### Computed minimum optical phonon frequency and maximum zone-centre phonon frequency without LO shift for crystals that contain antimony

Listed below are minimum optical phonon frequency and maximum zone-centre phonon frequency without LO shift of 12 crystals that contain antimony. Every value was calculated with MACE-MPA-0 using MACE 0.3.16.

<table>
<tr><th>crystal</th><th>structure</th><th>min. optical phonon at Γ (cm⁻¹)</th><th>max. phonon at Γ, no LO shift (cm⁻¹)</th></tr>
<tr><td>LiZr2SbO6</td><td>P4/mmm</td><td>−252.27</td><td>774</td></tr>
<tr><td>Mn2SbAsO6</td><td>R3m</td><td>−210.21</td><td>604</td></tr>
<tr><td>K2NbSbO6</td><td>P4/mmm</td><td>−146.38</td><td>745</td></tr>
<tr><td>Zn3CuSbO6</td><td>R-3c</td><td>−117.47</td><td>710</td></tr>
<tr><td>TlGe2SbN4</td><td>I-4</td><td>−56.31</td><td>661</td></tr>
<tr><td>InAu4Sb</td><td>F-43m</td><td>−40.53</td><td>176</td></tr>
<tr><td>Al2Ga3InSb3N3</td><td>P31m</td><td>−38.80</td><td>616</td></tr>
<tr><td>GaIn2BiSb2</td><td>Imm2</td><td>36.36</td><td>185</td></tr>
<tr><td>NaCdSb</td><td>Pnma</td><td>38.12</td><td>137</td></tr>
<tr><td>GaInSbP</td><td>R3m</td><td>47.41</td><td>318</td></tr>
<tr><td>SrZrNi2Sb2</td><td>R3m</td><td>75.95</td><td>223</td></tr>
<tr><td>AlB2Sb3</td><td>Imm2</td><td>78.79</td><td>438</td></tr>
</table>

With 78.79 cm⁻¹, AlB2Sb3 has the highest minimum optical phonon frequency in the table, while LiZr2SbO6 has the lowest, −252.27 cm⁻¹. In most cases, the minimum optical phonon frequency is lower where the maximum zone-centre phonon frequency without LO shift is higher. AlB2Sb3 runs against this: its maximum zone-centre phonon frequency without LO shift is higher than that of InAu4Sb (438 cm⁻¹ against 176 cm⁻¹), yet its minimum optical phonon frequency, 78.79 cm⁻¹, is higher than the −40.53 cm⁻¹ of InAu4Sb.

Where the table gives a phonon frequency below zero, that frequency is in fact imaginary, so the structure cannot be stable in this form.